### Table of mean nearest-neighbour distance, band gap and elastic constant C44 for crystals that contain gallium

The following table contains calculated values: the mean nearest-neighbour distance, band gap and elastic constant C44 of 11 crystals that contain gallium, obtained with PBE in VASP.

```
crystal       structure  mean nearest-neighbour distance (Å)  band gap (eV)  C44 (GPa)
GaN            wurtzite                               1.9678           1.71       89.3
ScGa3        Cu3Au type                               2.9158           0.00       33.7
GaNi3Hg2         P4/mmm                               2.6199           0.00       57.2
GaIn2Sb3           P3m1                               2.7843           0.00       18.6
GaIr2Sb           P-6m2                               2.6333           0.00       94.6
Al2GaInN4         P-42m                               1.9598           1.77      129.8
ScGaN2           P4/mmm                               2.2064           0.00      148.1
Al3Ga2SbAs4         R3m                               2.5023           0.00       32.8
Ga3AlN4           Pm-3m                               2.1134           0.69      223.9
Al2GaInP4           R3m                               2.3986           1.23       37.2
Al5GaN6              R3                               1.9059           3.60      106.6
```

A tendency can be seen in the table: a higher elastic constant C44 mostly comes with a smaller mean nearest-neighbour distance. Compare GaIr2Sb with Al2GaInP4. The elastic constant C44 is higher for GaIr2Sb (94.6 GPa, against 37.2 GPa), while the mean nearest-neighbour distance of GaIr2Sb is larger (2.6333 Å, against 2.3986 Å).

The highest elastic constant C44 is found for Ga3AlN4 and the lowest for GaIn2Sb3. Of the crystals in the table, 5 contain nitrogen. Their mean elastic constant C44 is 139.5 GPa, and that of the others 45.7 GPa.